## Calculated values of band gaps for a set of crystals that contain copper

This table collects 9 crystals that contain copper. Their band gaps were calculated with CP2K at the PBE+D3 level. The geometries going into these calculations come from a prior relaxation with PBEsol. Mean atomic masses are taken from the formulas and are not part of the calculated output.

```
crystal,mean atomic mass (u),band gap (eV)
Rb2CuSbCl6 (P-3m1),56.9,1.74
In2CuAg (P3m1),100.3,0.00
Rb2CuAsCl6 (P-3m1),52.2,1.34
LaCuSn (P6_3/mmc),107.1,0.00
In4CuAg (I422),105.1,0.00
AlCuAg2 (I-4m2),76.6,0.00
KCu3S2 (C2/m),49.0,0.47
Na2CuF4 (P2_1/c),26.5,2.21
Rb2CuBiCl6 (P-3m1),65.6,1.93
```

- Looking at mean atomic mass and band gap side by side, most crystals with a higher mean atomic mass show a smaller band gap.
- The trend does not hold for Rb2CuBiCl6 and KCu3S2. Rb2CuBiCl6 has a higher mean atomic mass than KCu3S2 (65.6 u and 49.0 u). Its band gap of 1.93 eV is still larger than the 0.47 eV of KCu3S2.
- The 3 crystals that contain silver have a mean band gap of 0.00 eV. The others average 1.28 eV.
- Along Rb2CuAsCl6 1.34 eV, Rb2CuSbCl6 1.74 eV, Rb2CuBiCl6 1.93 eV, where one element descends its group, the band gap climbs steadily from one member to the next.

These calculations cover properties, not whether a crystal can be made, and some of the crystals listed are purely hypothetical.